Crystals of space group P-6m2: Fermi velocity and mean nearest-neighbour distance

Listed below are 16 crystals of space group P-6m2 together with their Fermi velocity and mean nearest-neighbour distance, as obtained from calculations with LDA in VASP 6.6.1. The column for mean atomic mass requires no calculation, since it is determined by the chemical formula.

<table>
<tr><th>crystal</th><th>mean Fermi velocity (×10⁵ m/s)</th><th>mean atomic mass (u)</th><th>mean nearest-neighbour distance (Å)</th></tr>
<tr><td>SnPbBi2</td><td>7.17</td><td>186</td><td>3.0490</td></tr>
<tr><td>HfTiGe2</td><td>3.92</td><td>93</td><td>2.7232</td></tr>
<tr><td>AlAg2Sn</td><td>11.21</td><td>90</td><td>2.6825</td></tr>
<tr><td>Cu2PdSn</td><td>7.67</td><td>88</td><td>2.4510</td></tr>
<tr><td>NiCu2Sn</td><td>5.90</td><td>76</td><td>2.3800</td></tr>
<tr><td>TaNbN2</td><td>4.74</td><td>75</td><td>2.2044</td></tr>
<tr><td>TaMoC2</td><td>3.75</td><td>75</td><td>2.1910</td></tr>
<tr><td>ZrTiGe2</td><td>3.49</td><td>71</td><td>2.7334</td></tr>
<tr><td>HfVN2</td><td>3.41</td><td>64</td><td>2.1072</td></tr>
<tr><td>CrMoN2</td><td>2.71</td><td>44</td><td>2.0584</td></tr>
<tr><td>TiNbN2</td><td>3.83</td><td>42</td><td>2.1303</td></tr>
<tr><td>Ti2SiC</td><td>4.10</td><td>34</td><td>2.2641</td></tr>
<tr><td>ZnSiN2</td><td>5.33</td><td>30</td><td>1.7944</td></tr>
<tr><td>VBC</td><td>4.39</td><td>25</td><td>1.8292</td></tr>
<tr><td>MnBN2</td><td>0.82</td><td>23</td><td>1.6113</td></tr>
<tr><td>MgSiN2</td><td>2.13</td><td>20</td><td>1.8445</td></tr>
</table>

The crystals SnPbBi2 and MnBN2 mark the two ends of the range in mean nearest-neighbour distance, with 3.0490 Å and 1.6113 Å, respectively. The data suggest that mean nearest-neighbour distance and mean atomic mass are linked, in the sense that a higher mean atomic mass is mostly found together with a larger mean nearest-neighbour distance. Against this tendency, ZrTiGe2 has a larger mean nearest-neighbour distance than Cu2PdSn (2.7334 Å and 2.4510 Å) but a lower mean atomic mass (71 u and 88 u). Another case of this kind concerns Ti2SiC and HfVN2. The mean nearest-neighbour distance of Ti2SiC, at 2.2641 Å, is larger than the 2.1072 Å found for HfVN2. Nevertheless, its mean atomic mass is lower, with 34 u compared with 64 u.